### Calculated elastic constant C11 and transverse speed of sound of crystals that contain sulfur

The table below gives the elastic constant C11 and transverse speed of sound of 16 crystals that contain sulfur, all calculated with PET-MAD-S 1.6 in UPET 0.3.1.

| crystal | C11 (GPa) | transverse speed of sound (km/s) |
|---|---|---|
| Cd4Te2SeS (P3m1) | 65 | 1.64 |
| Cd5Te2Se2S (R3m) | 69 | 1.67 |
| Zn2HgTe2S (P3m1) | 75 | 1.82 |
| Pb5SeS4 (R-3m) | 88 | 1.87 |
| Cd5TeSe2S2 (I4mm) | 102 | 2.01 |
| LiInS2 (P3m1) | 71 | 2.14 |
| WS2 (Fd-3m) | 130 | 2.15 |
| Zr4Te3SeS4 (R3m) | 74 | 2.17 |
| Sn2SeS (R-3m) | 87 | 2.20 |
| Sn3SeS2 (P-3m1) | 89 | 2.25 |
| Zn5Se4S (I-4m2) | 112 | 2.46 |
| GaCuSeS (P-4) | 96 | 2.49 |
| Ge2PbS3 (P-3m1) | 105 | 2.55 |
| Zn4SO7 (F-43m) | 163 | 2.61 |
| OsS2 (Pa-3) | 443 | 3.79 |
| RuS2 (Pa-3) | 375 | 4.33 |

RuS2 has the highest transverse speed of sound in the table, at 4.33 km/s, and Cd4Te2SeS the lowest, at 1.64 km/s. On the whole, crystals with a higher transverse speed of sound also have a higher elastic constant C11, though not without exceptions. Sn2SeS has a higher transverse speed of sound than Cd5TeSe2S2 (2.20 km/s against 2.01 km/s), but its elastic constant C11, 87 GPa, is lower than that of Cd5TeSe2S2, 102 GPa. If you take the 5 crystals that contain tellurium, their mean transverse speed of sound comes to 1.86 km/s, against 2.62 km/s for the remainder.